# Net spin moment per atom, band gap and mean nearest-neighbour distance of crystals of three elements

We list 6 crystals of three elements in the table below. Each row shows the net spin moment per atom, band gap and mean nearest-neighbour distance of one crystal. These values were computed with r2SCAN in VASP 6.6.1.

| crystal | structure | net moment per atom (μB) | band gap (eV) | mean nearest-neighbour distance (Å) |
|---|---|---|---|---|
| CaFeH3 | cubic perovskite | 0.20 | 0.00 | 1.89 |
| In2Os2O7 | Fd-3m | 0.36 | 0.00 | 2.05 |
| Hf4CrN5 | I4/m | 0.30 | 0.00 | 2.20 |
| FeNi2Pd | P4/mmm | 1.28 | 0.00 | 2.57 |
| Mn2AlCo | F-43m | 2.00 | 0.00 | 2.56 |
| MnHO2 | Pnma | 1.00 | 0.27 | 1.39 |

Where the band gap is larger, the mean nearest-neighbour distance is usually smaller. The mean nearest-neighbour distance ranges from 1.39 Å for MnHO2 to 2.57 Å for FeNi2Pd.